Transverse speed of sound, density, Young's modulus and volume per atom of crystals that contain silicon

For 8 crystals that contain silicon, the transverse speed of sound, density, Young's modulus and volume per atom were calculated with PBEsol using VASP, and the results are collected in the table below.

<table>
<tr><th>crystal</th><th>structure</th><th>transverse speed of sound (km/s)</th><th>density (g/cm³)</th><th>Young's modulus (GPa)</th><th>volume per atom (Å³)</th></tr>
<tr><td>HfTaSi</td><td>Pnma</td><td>2.82</td><td>12.464</td><td>251.40</td><td>17.21</td></tr>
<tr><td>Ti4PdPt3Si4</td><td>P-43m</td><td>2.92</td><td>8.330</td><td>188.10</td><td>16.54</td></tr>
<tr><td>NbWSi</td><td>P-62m</td><td>3.34</td><td>11.115</td><td>319.01</td><td>15.18</td></tr>
<tr><td>TiNiRuSi2</td><td>I-4m2</td><td>3.43</td><td>6.395</td><td>199.82</td><td>13.70</td></tr>
<tr><td>HfSi2C3</td><td>Cmc2_1</td><td>3.74</td><td>6.385</td><td>233.47</td><td>11.73</td></tr>
<tr><td>HfZn2SiO6</td><td>R3</td><td>3.88</td><td>7.255</td><td>282.02</td><td>9.92</td></tr>
<tr><td>Hf2SiN4</td><td>spinel</td><td>4.00</td><td>9.192</td><td>369.45</td><td>11.38</td></tr>
<tr><td>NbW2MoSi8</td><td>Cmmm</td><td>4.59</td><td>7.949</td><td>399.07</td><td>13.60</td></tr>
</table>

At the top of the range for transverse speed of sound is NbW2MoSi8, with 4.59 km/s. At the bottom is HfTaSi, with 2.82 km/s. The volume per atom and the transverse speed of sound broadly move in opposite directions. A crystal with a larger volume per atom will usually have a lower transverse speed of sound, though not always. Compare NbW2MoSi8 with HfZn2SiO6: NbW2MoSi8 has the larger volume per atom (13.60 Å³ against 9.92 Å³) but the higher transverse speed of sound (4.59 km/s against 3.88 km/s). A similar volume per atom does not imply a similar transverse speed of sound. For TiNiRuSi2 and NbW2MoSi8 the volumes per atom are 13.70 Å³ and 13.60 Å³, whereas the transverse speeds of sound are 3.43 km/s and 4.59 km/s.